Calculated basal-plane Drude plasma energy and density for crystals that contain nickel

Here we turn to 9 crystals that contain nickel. Their basal-plane Drude plasma energy and density, as calculated with PBE in VASP, are listed in the table that follows. Unlike the other columns, the mean atomic mass is not calculated but simply read off from the formula.

```
crystal   structure  basal-plane Drude plasma energy (eV)  density (g/cm³)  mean atomic mass (u)
Co2NiIr        R-3m                                   6.5            12.57                 92.19
Al2CoNi2     I4/mmm                                   4.5             6.57                 46.06
Co2NiRu       P-6m2                                   6.0             9.80                 69.41
AlNiRh         P3m1                                   5.9             7.95                 62.86
Co2NiIr        P3m1                                   6.2            12.62                 92.19
TlNi2S2      I4/mmm                                   4.4             6.85                 77.18
LaNi2P2      I4/mmm                                   3.7             6.81                 63.65
Ni3O2          R-3m                                   2.9             6.01                 41.62
NiRu2Mo       P-6m2                                   6.1            10.79                 89.20
```

We can see a general tendency here: where the basal-plane Drude plasma energy is higher, the density is mostly higher as well. The tendency does not hold for Co2NiIr (R-3m) and Co2NiIr (P3m1). With a higher basal-plane Drude plasma energy (6.5 eV against 6.2 eV), Co2NiIr (R-3m) still has a lower density (12.57 g/cm³ against 12.62 g/cm³). The basal-plane Drude plasma energy ranges from 2.9 eV for Ni3O2 up to 6.5 eV for Co2NiIr (R-3m). If we separate out the 4 crystals that contain cobalt, their mean basal-plane Drude plasma energy comes to 5.8 eV, compared with 4.6 eV for the others.